**Ionisation energy, electron affinity and minimum direct gap for a set of films that contain aluminium**

For 12 films that contain aluminium I computed the ionisation energy, electron affinity and minimum direct gap with revTPSS in VASP, and the results are collected in the table below. These calculations start from structures that had already been relaxed with r2SCAN.

```
crystal           crystal structure                     film  ionisation energy (eV)  electron affinity (eV)  minimum direct gap (eV)
Al4SbAsP2(11-20)                R3m                    6.1 Å                    5.19                     5.0                    0.156
AlSiP3(001)                    Pnma                    9.1 Å                    5.22                     4.8                    0.654
AlInSbP(11-20)                  R3m                    6.4 Å                    5.13                     4.7                    0.565
AlAs(110)                         –  14 Å, As at the surface                    5.40                     4.5                    1.406
Al7Sb2As5(110)                    –  14 Å, Sb at the surface                    4.81                     4.5                    1.004
Al5SbAs3P(11-20)                R3m                    8.1 Å                    5.23                     4.2                    1.308
Al2GaAs2P(010)                 Imm2                   11.9 Å                    5.32                     4.2                    1.655
AlP(11-20)                 wurtzite                    7.7 Å                    5.90                     3.9                    1.979
AlGa4Sb5(100)                  Imm2                    4.3 Å                    4.91                     3.8                    1.335
Al3In2P5(11-20)                 R3m                    4.0 Å                    5.82                     3.6                    2.334
Al2O3(001)                     C2/m                   10.9 Å                    6.56                     3.5                    3.020
AlN(10-10)                 wurtzite                   13.5 Å                    5.62                     2.7                    2.977
```

As a rough rule in this table, the minimum direct gap is larger for crystals whose ionisation energy is higher, although not every pair follows it. The trend breaks for Al4SbAsP2(11-20) relative to Al7Sb2As5(110), where a higher ionisation energy (5.19 eV rather than 4.81 eV) comes with a minimum direct gap that is smaller, namely 0.156 eV rather than 1.004 eV. The same happens with AlSiP3(001) and AlGa4Sb5(100), where AlSiP3(001) has a higher ionisation energy of 5.22 eV against 4.91 eV for AlGa4Sb5(100) and still ends up with a smaller minimum direct gap, 0.654 eV as opposed to 1.335 eV. For the 5 crystals that contain antimony, the mean ionisation energy is 5.05 eV. The rest of the table averages 5.69 eV. Despite a very similar ionisation energy, 5.19 eV and 5.23 eV, the minimum direct gap of Al4SbAsP2(11-20) (0.156 eV) is clearly different from that of Al5SbAs3P(11-20) (1.308 eV). Al2O3(001) has the highest ionisation energy in the table at 6.56 eV, while Al7Sb2As5(110) has the lowest at 4.81 eV.